## Crystals of space group I-42d, calculated density, maximum zone-centre phonon frequency without LO shift and formation energy

Below are density, maximum zone-centre phonon frequency without LO shift and formation energy for 13 crystals of space group I-42d. These are calculated values, obtained with MACE-MPA-0 in MACE.

```json
[
  {"crystal": "WSiC2", "density (g/cm³)": 8.4, "max. phonon at Γ, no LO shift (cm⁻¹)": 565, "formation energy (eV/atom)": 0.27},
  {"crystal": "AuBS2", "density (g/cm³)": 6.9, "max. phonon at Γ, no LO shift (cm⁻¹)": 471, "formation energy (eV/atom)": -0.03},
  {"crystal": "Al2CO", "density (g/cm³)": 3.0, "max. phonon at Γ, no LO shift (cm⁻¹)": 815, "formation energy (eV/atom)": -1.32},
  {"crystal": "MgGeN2", "density (g/cm³)": 4.3, "max. phonon at Γ, no LO shift (cm⁻¹)": 699, "formation energy (eV/atom)": -0.62},
  {"crystal": "BeGeN2", "density (g/cm³)": 4.8, "max. phonon at Γ, no LO shift (cm⁻¹)": 749, "formation energy (eV/atom)": -0.68},
  {"crystal": "MgTiN2", "density (g/cm³)": 3.3, "max. phonon at Γ, no LO shift (cm⁻¹)": 742, "formation energy (eV/atom)": -1.29},
  {"crystal": "TiZnN2", "density (g/cm³)": 4.8, "max. phonon at Γ, no LO shift (cm⁻¹)": 720, "formation energy (eV/atom)": -0.90},
  {"crystal": "In2AsP", "density (g/cm³)": 5.0, "max. phonon at Γ, no LO shift (cm⁻¹)": 308, "formation energy (eV/atom)": -0.25},
  {"crystal": "MgGeBi2", "density (g/cm³)": 6.1, "max. phonon at Γ, no LO shift (cm⁻¹)": 221, "formation energy (eV/atom)": 0.12},
  {"crystal": "CaBeO2", "density (g/cm³)": 3.2, "max. phonon at Γ, no LO shift (cm⁻¹)": 680, "formation energy (eV/atom)": -2.81},
  {"crystal": "Si2PbN4", "density (g/cm³)": 6.2, "max. phonon at Γ, no LO shift (cm⁻¹)": 721, "formation energy (eV/atom)": -0.32},
  {"crystal": "BeCuO2", "density (g/cm³)": 4.8, "max. phonon at Γ, no LO shift (cm⁻¹)": 647, "formation energy (eV/atom)": -1.65},
  {"crystal": "B2TeC", "density (g/cm³)": 5.6, "max. phonon at Γ, no LO shift (cm⁻¹)": 659, "formation energy (eV/atom)": 0.51}
]
```

The density ranges from 3.0 g/cm³ for Al2CO to 8.4 g/cm³ for WSiC2. The formation energy and the density tend to increase together in this table. B2TeC and AuBS2 go against this tendency. B2TeC has the higher formation energy of the two (0.51 eV/atom against -0.03 eV/atom). Yet its density is lower: 5.6 g/cm³ against 6.9 g/cm³. Of the crystals listed, 3 contain oxygen. Their mean density is 3.7 g/cm³, against 5.5 g/cm³ for the others.